## Films that contain gallium compared by surface energy, density of states near the Fermi level and work function

Below are the surface energy, density of states near the Fermi level and work function of 6 films that contain gallium. All values come from PBE calculations run in CP2K.

| crystal | crystal structure | film | surface energy (J/m²) | DOS within 0.2 eV of the Fermi level (states/eV per atom) | work function (eV) |
|---|---|---|---|---|---|
| V4GaS8(001) | F-43m | 14.6 Å | 0.306 | 0.27 | 5.196 |
| GaPt(001) | P2_13 | 5.0 Å | 0.991 | 0.46 | 4.865 |
| GaCo(110) | CsCl type | 10.2 Å | 1.419 | 0.66 | 4.742 |
| GaAlAs2(110) | P4/mmm | 10.7 Å | 0.326 | 0.52 | 4.618 |
| Nb3Ga2(100) | P4/mbm | 6.9 Å | 2.400 | 0.91 | 4.243 |
| Sc2Ta2GaAs(110) | F222 | 6.8 Å | 1.803 | 0.75 | 3.591 |

Crystals with a higher density of states near the Fermi level tend to have a higher surface energy as well, though not in every case. The trend does not hold for GaAlAs2(110) and GaPt(001). The density of states near the Fermi level is 0.52 states/eV per atom for GaAlAs2(110) and 0.46 states/eV per atom for GaPt(001), while the surface energy is 0.326 J/m² for GaAlAs2(110), which is lower than the 0.991 J/m² of GaPt(001). For the density of states near the Fermi level, the range runs from 0.27 states/eV per atom for V4GaS8(001) up to 0.91 states/eV per atom for Nb3Ga2(100).